# Calculated shear modulus and lattice parameter a of crystals of space group P-43m that contain carbon

The table below lists the shear modulus and lattice parameter a of 7 crystals of space group P-43m that contain carbon. All values were calculated with PBEsol in VASP 6.6.1.

```
crystal  shear modulus (GPa)  a (Å)
SiC7                   342.4  3.792
Si3GeC4                176.4  4.409
TiSi3C4                109.1  4.446
SiGe3C4                159.5  4.512
W3SiC4                  71.0  4.598
HfTa3C4                 80.9  4.840
Hf3TaC4                 53.0  4.939
```

The lattice parameter a and the shear modulus tended to move in opposite directions: where the lattice parameter a was larger, the shear modulus was usually lower. An exception to this tendency was SiGe3C4: its lattice parameter a was larger than that of TiSi3C4 (4.512 Å against 4.446 Å), yet its shear modulus was higher (159.5 GPa against 109.1 GPa). The shear modulus ranged from 53.0 GPa for Hf3TaC4 to 342.4 GPa for SiC7.